The densities of states near the Fermi level below were calculated for 10 crystals of space group I4/mmm with rSCAN, using VASP. The structures were relaxed beforehand with PBE, a different method. Mean atomic masses come from the formulas, not from the calculations.

| crystal | mean atomic mass (u) | DOS within 0.2 eV of the Fermi level (states/eV per atom) |
|---|---|---|
| Pb4As | 181 | 0.444 |
| Si2Sb2O | 63 | 0.316 |
| Zr2Hf2NbN5 | 70 | 0.300 |
| CaPd2As2 | 81 | 0.375 |
| NaYBi | 107 | 0.423 |
| Ta3NbIr4 | 176 | 0.738 |
| BaSi2 | 64 | 0.359 |
| Hf3BC2 | 95 | 0.256 |
| Pb4P | 172 | 0.407 |
| In | 115 | 0.442 |

Ta3NbIr4 tops the table in density of states near the Fermi level with 0.738 states/eV per atom, while Hf3BC2 is at the bottom with 0.256 states/eV per atom. Where the density of states near the Fermi level is higher, the mean atomic mass is usually higher too. One exception is BaSi2 compared with Hf3BC2: a higher density of states near the Fermi level (0.359 states/eV per atom against 0.256 states/eV per atom), but a lower mean atomic mass (64 u against 95 u).